Results for crystals that contain strontium: elastic constant C33 and density

MACE 0.3.16 was used with MACE-MPA-0 to calculate the elastic constant C33 and density of 11 crystals that contain strontium. The table gives the results.

| crystal | C33 (GPa) | density (g/cm³) |
|---|---|---|
| K5Sr2Sb3 (I4/mmm) | 21 | 2.92 |
| Sr3TiO5 (I4/mcm) | 143 | 4.58 |
| SrGdCuO4 (I4mm) | 219 | 6.91 |
| Sr2HgB2O6 (R-3m) | 119 | 5.45 |
| SrMgCuAs2 (P3m1) | 86 | 4.61 |
| Sr3HfRuO7 (I4mm) | 237 | 6.34 |
| SrNbAl2O6 (P4/mmm) | 336 | 5.36 |
| SrAlSn (P6_3/mmc) | 50 | 4.50 |
| Sr3HfMoO7 (I4mm) | 223 | 6.14 |
| SrNb3O6 (R3m) | 243 | 5.98 |
| SrMgTe2 (R-3m) | 71 | 4.81 |

In most pairs of crystals, the one with the higher elastic constant C33 also has the higher density. SrNbAl2O6 and SrGdCuO4 break the tendency. With 336 GPa, the elastic constant C33 of SrNbAl2O6 is higher than the 219 GPa of SrGdCuO4. Its density, 5.36 g/cm³, is lower than the 6.91 g/cm³ of SrGdCuO4.

Of the crystals listed, 7 contain oxygen. Their density averages 5.82 g/cm³, against 4.21 g/cm³ for the others. In density, SrGdCuO4 leads the table with 6.91 g/cm³. K5Sr2Sb3 comes last with 2.92 g/cm³.